### Calculated band gap, volume per atom and density of crystals of space group R3m

For 7 crystals of space group R3m, the band gap, volume per atom and density were calculated with LDA, using CP2K 2026.2, and are collected in the table that follows. The mean atomic mass in the table is not a result of the calculations. It follows directly from the chemical formula.

```
crystal     band gap (eV)  volume per atom (Å³)  mean atomic mass (u)  density (g/cm³)
SiPbSb2               0.0                 33.39                 119.7              6.0
Al3InAsP3             1.2                 21.74                  45.5              3.5
AlSbTeSe2             0.3                 24.97                  86.9              5.8
CdTe                  0.7                 33.57                 120.0              5.9
GePbTeC               0.0                 20.49                 104.9              8.5
Al2Ga3P2N3            0.0                 14.20                  36.7              4.3
Ti3GeO8               3.5                 22.70                  28.7              2.1
```

In most cases, the crystals whose density is higher are those whose band gap is smaller. The tendency does not hold in every case. Compare CdTe and Al2Ga3P2N3: the former has the higher density (5.9 g/cm³ against 4.3 g/cm³), but its band gap is larger (0.7 eV against 0.0 eV). The volumes from LDA are usually a little smaller than the measured values, and the densities correspondingly a little too high.